# Formation energy, mean nearest-neighbour distance and density of crystals that contain molybdenum

The formation energy, mean nearest-neighbour distance and density given here for 17 crystals that contain molybdenum are calculated values (MACE-MPA-0, MACE 0.3.16).

```
crystal             formation energy (eV/atom)  mean nearest-neighbour distance (Å)  density (g/cm³)
Ag6Mo (Fm-3m)                            0.497                                 2.90            8.983
CoNiMo2 (P3m1)                           0.227                                 2.55            9.504
Mo3Sb2 (R-3m)                            0.165                                 2.73            9.188
Re7Mo3 (P3m1)                            0.139                                 2.75           17.068
CoRu5Mo2 (Amm2)                         -0.028                                 2.66           11.228
TaVMo (P3m1)                            -0.054                                 2.71           11.443
Nb2Co7WMo3 (R3m)                        -0.055                                 2.49           10.445
MoGe2 (Pnma)                            -0.132                                 2.61            8.265
FeMo6Se8 (R-3)                          -0.397                                 2.53            6.839
MoP2 (C2/m)                             -0.466                                 2.41            5.902
Nb2Mo4N3 (C2/m)                         -0.469                                 2.10            8.870
TaMo5N6 (C2/m)                          -0.485                                 2.17           10.145
Ta3MoSi2 (Fmm2)                         -0.495                                 2.58           12.399
TaMoN2 (P-6)                            -0.594                                 2.05           11.575
HfMoB4 (Pmmm)                           -0.668                                 2.00            9.382
MgMoN2 (P6_3/mmc)                       -0.771                                 2.16            6.071
Hf3Nb2MoN6 (P-3m1)                      -1.255                                 2.23           11.026
```

The formation energy ranges from -1.255 eV/atom for Hf3Nb2MoN6 to 0.497 eV/atom for Ag6Mo. In general, the formation energy is higher where the mean nearest-neighbour distance is larger. Although the mean nearest-neighbour distance of TaVMo (2.71 Å) is larger than that of CoNiMo2 (2.55 Å), the formation energy of TaVMo (-0.054 eV/atom) is lower than that of CoNiMo2 (0.227 eV/atom). The mean formation energy is -0.715 eV/atom over the 5 entries that contain nitrogen and -0.106 eV/atom over all other entries.